Electron affinity, band gap and ionisation energy of films that contain scandium

Listed below are 10 films that contain scandium together with their electron affinity, band gap and ionisation energy, as obtained from calculations with PBE in VASP. The geometries were not optimized with the present method. They had been relaxed with PBEsol in advance.

| crystal | crystal structure | film | electron affinity (eV) | band gap (eV) | ionisation energy (eV) |
|---|---|---|---|---|---|
| Sc2O3(0001) | P-3m1 | 16.6 Å | 3.141 | 3.73 | 6.875 |
| LiScTe2(11-20) | R3m | 4.6 Å | 3.877 | 1.71 | 5.591 |
| ScGaN2(11-20) | R3m | 6.6 Å | 2.581 | 1.67 | 4.248 |
| Sc2TeSeO(11-20) | R3m | 5.5 Å | 3.686 | 1.36 | 5.045 |
| CaScTlN2(11-20) | R3m | 6.8 Å | 2.329 | 1.35 | 3.679 |
| ScAlN2(110) | P4/mmm | 17.2 Å | 2.535 | 1.05 | 3.589 |
| ScIn3N4(10-10) | – | 12 Å, Sc at the surface | 2.870 | 0.73 | 3.596 |
| ScAl2P3(11-20) | P-6m2 | 3.6 Å | 4.602 | 0.51 | 5.113 |
| Sc2GeTe4(100) | I-4m2 | 11.7 Å | 4.293 | 0.49 | 4.780 |
| YScN2(110) | P4/mmm | 4.7 Å | 2.401 | 0.35 | 2.752 |

The largest electron affinity in the table belongs to ScAl2P3(11-20) (4.602 eV), whereas the smallest electron affinity is found for CaScTlN2(11-20) (2.329 eV). The data suggest that ionisation energy and electron affinity are linked, in the sense that a larger electron affinity is mostly found together with a higher ionisation energy. Against this tendency, Sc2O3(0001) has a higher ionisation energy than Sc2GeTe4(100) (6.875 eV and 4.780 eV) but a smaller electron affinity (3.141 eV and 4.293 eV). A similar ionisation energy does not imply a similar electron affinity. For Sc2TeSeO(11-20) and ScAl2P3(11-20), the ionisation energy is 5.045 eV and 5.113 eV, respectively, while the electron affinity is 3.686 eV and 4.602 eV. A comparison of group means shows that the 5 crystals that contain nitrogen average 2.543 eV in electron affinity, and the others 3.920 eV.